Calculated lattice parameter a, lattice parameter b and formation energy across crystals of space group Aem2 that contain tellurium

We run UPET with PET-MAD-S 1.6 on 8 crystals of space group Aem2 that contain tellurium and report their calculated lattice parameter a, lattice parameter b and formation energy in the table.

| crystal | a (Å) | b (Å) | formation energy (eV/atom) |
|---|---|---|---|
| Al2CuAgTe4 | 8.72 | 8.669 | −0.40 |
| CdCu2SiTe4 | 8.57 | 8.861 | −0.17 |
| GaCuTeS | 8.01 | 7.974 | −0.46 |
| MgZnCdHgTe4 | 9.08 | 9.083 | −0.62 |
| GaAuGeTe4 | 8.56 | 8.568 | −0.13 |
| ZrCdCu2Te4 | 8.79 | 8.856 | −0.40 |
| CdCu2SnTe4 | 8.89 | 8.887 | −0.23 |
| Cu2HgGeTe4 | 8.67 | 8.848 | −0.10 |

A larger lattice parameter b tends to go with a larger lattice parameter a in this set. An exception is CdCu2SiTe4, whose lattice parameter b of 8.861 Å is larger than that of Al2CuAgTe4 (8.669 Å), while its lattice parameter a, 8.57 Å, is smaller than that of Al2CuAgTe4, 8.72 Å. The table places MgZnCdHgTe4 at the top in lattice parameter b, with 9.083 Å, and GaCuTeS at the bottom, with 7.974 Å. The 4 crystals that contain cadmium have a mean lattice parameter b of 8.922 Å, the others one of 8.515 Å.